Crystals of three elements: minimum direct gap, maximum zone-centre phonon frequency without LO shift, transverse speed of sound and shear modulus

This report covers 11 crystals of three elements. Their minimum direct gap, maximum zone-centre phonon frequency without LO shift, transverse speed of sound and shear modulus were obtained from PBEsol calculations carried out with VASP 6.6.1.

```json
[
  {"crystal": "SrZrO3 (cubic perovskite)", "minimum direct gap (eV)": 3.562, "max. phonon at Γ, no LO shift (cm⁻¹)": 570.1, "transverse speed of sound (km/s)": 4.2, "shear modulus (GPa)": 94.57},
  {"crystal": "WPbO4 (I4_1/a)", "minimum direct gap (eV)": 3.193, "max. phonon at Γ, no LO shift (cm⁻¹)": 895.2, "transverse speed of sound (km/s)": 1.7, "shear modulus (GPa)": 25.11},
  {"crystal": "CaZnO2 (C2/m)", "minimum direct gap (eV)": 2.900, "max. phonon at Γ, no LO shift (cm⁻¹)": 512.2, "transverse speed of sound (km/s)": 3.6, "shear modulus (GPa)": 61.61},
  {"crystal": "Y2MgS4 (spinel)", "minimum direct gap (eV)": 1.685, "max. phonon at Γ, no LO shift (cm⁻¹)": 328.8, "transverse speed of sound (km/s)": 2.7, "shear modulus (GPa)": 23.37},
  {"crystal": "Ga2InP3 (Imm2)", "minimum direct gap (eV)": 1.216, "max. phonon at Γ, no LO shift (cm⁻¹)": 373.8, "transverse speed of sound (km/s)": 3.2, "shear modulus (GPa)": 44.63},
  {"crystal": "Zn4Te3Se (Pmm2)", "minimum direct gap (eV)": 0.990, "max. phonon at Γ, no LO shift (cm⁻¹)": 207.2, "transverse speed of sound (km/s)": 2.1, "shear modulus (GPa)": 24.85},
  {"crystal": "Zn4HgS5 (R3m)", "minimum direct gap (eV)": 0.870, "max. phonon at Γ, no LO shift (cm⁻¹)": 340.6, "transverse speed of sound (km/s)": 2.4, "shear modulus (GPa)": 28.99},
  {"crystal": "InAlSb2 (I-42d)", "minimum direct gap (eV)": 0.544, "max. phonon at Γ, no LO shift (cm⁻¹)": 310.5, "transverse speed of sound (km/s)": 2.2, "shear modulus (GPa)": 24.77},
  {"crystal": "CsZnSb (P-6m2)", "minimum direct gap (eV)": 0.541, "max. phonon at Γ, no LO shift (cm⁻¹)": 200.4, "transverse speed of sound (km/s)": 1.9, "shear modulus (GPa)": 17.46},
  {"crystal": "Cu3AgCl4 (P-43m)", "minimum direct gap (eV)": 0.420, "max. phonon at Γ, no LO shift (cm⁻¹)": 244.0, "transverse speed of sound (km/s)": 1.1, "shear modulus (GPa)": 5.39},
  {"crystal": "Zn3CdO4 (P-43m)", "minimum direct gap (eV)": 0.228, "max. phonon at Γ, no LO shift (cm⁻¹)": 510.2, "transverse speed of sound (km/s)": 2.3, "shear modulus (GPa)": 31.28}
]
```

The transverse speed of sound and the shear modulus broadly move together here. Where the transverse speed of sound is higher, the shear modulus is mostly higher too. An example that breaks the trend is Y2MgS4, which has a higher transverse speed of sound than WPbO4 (2.7 km/s and 1.7 km/s) but a shear modulus that is lower (23.37 GPa and 25.11 GPa). The highest transverse speed of sound belongs to SrZrO3 (4.2 km/s), the lowest transverse speed of sound to Cu3AgCl4 (1.1 km/s).